The following table summarises the mean nearest-neighbour distance and surface energy of 12 films that contain niobium, each calculated with PET-OMat-S as implemented in UPET.

```
crystal	crystal structure	film	mean nearest-neighbour distance (Å)	surface energy (J/m²)
NbVN2(100)	Imm2	7.1 Å	2.051	2.70
NbN(11-20)	NiAs type	6.0 Å	2.099	2.22
HfTiNbN3(110)	I4mm	4.4 Å	2.116	1.06
HfNb3N4(100)	Imm2	7.5 Å	2.130	2.19
Ta2NbC3(010)	Immm	9.0 Å	2.161	1.16
NbSi2B(11-20)	R3m	7.8 Å	2.182	1.28
NbMn(10-10)	R-3m	3.5 Å	2.251	1.79
NbPSe(100)	Immm	6.9 Å	2.453	1.07
Nb2VSi6(001)	C222	13.0 Å	2.527	1.86
NbAs(100)	I4_1md	3.4 Å	2.542	1.70
Ta2NbSi6(001)	C222	19.8 Å	2.578	2.01
Nb4Sn3(101)	I4/mmm	3.5 Å	2.719	1.50
```

Of all entries, NbVN2(100) shows the highest surface energy, at 2.70 J/m², while HfTiNbN3(110) shows the lowest surface energy, at 1.06 J/m². For these crystals, the mean nearest-neighbour distance and the surface energy appear to vary independently of each other. The mean nearest-neighbour distance hardly distinguishes HfTiNbN3(110) (2.116 Å) from HfNb3N4(100) (2.130 Å), but the surface energy does: 1.06 J/m² against 2.19 J/m². The 4 crystals that contain nitrogen have a mean surface energy of 2.04 J/m², compared with 1.55 J/m² for the remaining crystals.